Computed minimum direct gap, ionisation energy and electron affinity for a set of sheets that contain sulfur

This table contains 9 sheets that contain sulfur. For each, the minimum direct gap, ionisation energy and electron affinity were calculated with PBE in CP2K 2026.2. The geometries had been relaxed with PBE+D3(BJ) before the present calculations.

```
crystal,form,minimum direct gap (eV),ionisation energy (eV),electron affinity (eV)
PtSeS,3 layers,0.64,4.85,4.6
Hf3TiS8,2 layers,0.68,6.34,5.7
WS3,3 layers,1.06,5.84,4.8
ZrHfS4,2 layers,1.07,6.44,5.4
Sb2S3,3 layers,1.35,5.54,4.4
Re3S4Cl,2 layers,1.44,6.60,5.2
PtS2,"parallel, S over Pt",1.46,5.80,4.6
NbS2Cl2,single layer,1.63,5.62,4.0
HfS2,2 layers,2.07,6.55,5.3
```

Of all entries, Re3S4Cl has the highest ionisation energy (6.60 eV) and PtSeS the lowest ionisation energy (4.85 eV). The ionisation energy and the electron affinity tend to rise together: where the ionisation energy is higher, the electron affinity is mostly larger as well. The tendency does not hold for Re3S4Cl compared with Hf3TiS8. Although the ionisation energy of Re3S4Cl is higher, at 6.60 eV against 6.34 eV, its electron affinity of 5.2 eV is smaller than the 5.7 eV of Hf3TiS8.